Below are 6 crystals of the ReO3 type. For each one, GPAW 26.7.0 calculations at the PBEsol level give the elastic constant C44, Debye temperature and Young's modulus shown.

| crystal | C44 (GPa) | elastic Debye temperature (K) | Young's modulus (GPa) |
|---|---|---|---|
| WSe3 | 15 | 249.26 | 84 |
| WS3 | 23 | 349.99 | 115 |
| MoO3 | 63 | 711.18 | 294 |
| WO3 | 70 | 598.26 | 331 |
| OsO3 | 71 | 575.50 | 326 |
| ReO3 | 71 | 594.59 | 339 |

The Young's modulus is highest for ReO3, at 339 GPa, and lowest for WSe3, at 84 GPa. As the elastic constant C44 rises, the Young's modulus tends to rise too. OsO3 does not fit this tendency: its elastic constant C44 is higher than that of WO3 (71 GPa against 70 GPa), yet its Young's modulus is lower, 326 GPa against 331 GPa. Averaged over the 3 crystals that contain tungsten, the Young's modulus comes to 177 GPa. The other crystals give a mean of 320 GPa. The series WO3 331 GPa, WS3 115 GPa, WSe3 84 GPa replaces one element by the next one down its group. The Young's modulus drops at each step.